### Calculated bulk modulus, volume per atom and Young's modulus of crystals of three elements

The table lists bulk modulus, volume per atom and Young's modulus for 12 crystals of three elements, calculated with PBEsol in SIESTA.

```json
[
  {"crystal": "Ca3SiO", "structure": "Pm-3m", "bulk modulus (GPa)": 68, "volume per atom (Å³)": 20.279, "Young's modulus (GPa)": 130.75},
  {"crystal": "TiAlCu", "structure": "P3m1", "bulk modulus (GPa)": 119, "volume per atom (Å³)": 14.418, "Young's modulus (GPa)": 111.96},
  {"crystal": "NiPdGe2", "structure": "Pmn2_1", "bulk modulus (GPa)": 144, "volume per atom (Å³)": 14.725, "Young's modulus (GPa)": 143.73},
  {"crystal": "ScInN2", "structure": "P4/mmm", "bulk modulus (GPa)": 188, "volume per atom (Å³)": 12.071, "Young's modulus (GPa)": 297.47},
  {"crystal": "ScInN2", "structure": "R-3m", "bulk modulus (GPa)": 191, "volume per atom (Å³)": 12.008, "Young's modulus (GPa)": 278.34},
  {"crystal": "CdSnAs2", "structure": "R-3m", "bulk modulus (GPa)": 72, "volume per atom (Å³)": 22.786, "Young's modulus (GPa)": 77.75},
  {"crystal": "CdSnF4", "structure": "R-3m", "bulk modulus (GPa)": 95, "volume per atom (Å³)": 14.609, "Young's modulus (GPa)": 61.28},
  {"crystal": "MgZnF4", "structure": "Cmmm", "bulk modulus (GPa)": 106, "volume per atom (Å³)": 11.467, "Young's modulus (GPa)": 104.90},
  {"crystal": "AgInTe2", "structure": "P4/mmm", "bulk modulus (GPa)": 65, "volume per atom (Å³)": 26.314, "Young's modulus (GPa)": 69.39},
  {"crystal": "CdAuSn2", "structure": "P-3m1", "bulk modulus (GPa)": 69, "volume per atom (Å³)": 24.386, "Young's modulus (GPa)": 53.14},
  {"crystal": "Mg6As3P", "structure": "R-3m", "bulk modulus (GPa)": 53, "volume per atom (Å³)": 23.323, "Young's modulus (GPa)": 81.88},
  {"crystal": "Cd4SeS3", "structure": "P3m1", "bulk modulus (GPa)": 65, "volume per atom (Å³)": 25.753, "Young's modulus (GPa)": 39.87}
]
```

Crystals with a larger volume per atom tend to have a lower bulk modulus. The tendency does not hold for NiPdGe2 compared with MgZnF4. With volume per atom values of 14.725 Å³ and 11.467 Å³, their bulk moduli are 144 GPa and 106 GPa, so the bulk modulus of NiPdGe2 is higher. The largest volume per atom in the table belongs to AgInTe2 (26.314 Å³), the smallest to MgZnF4 (11.467 Å³).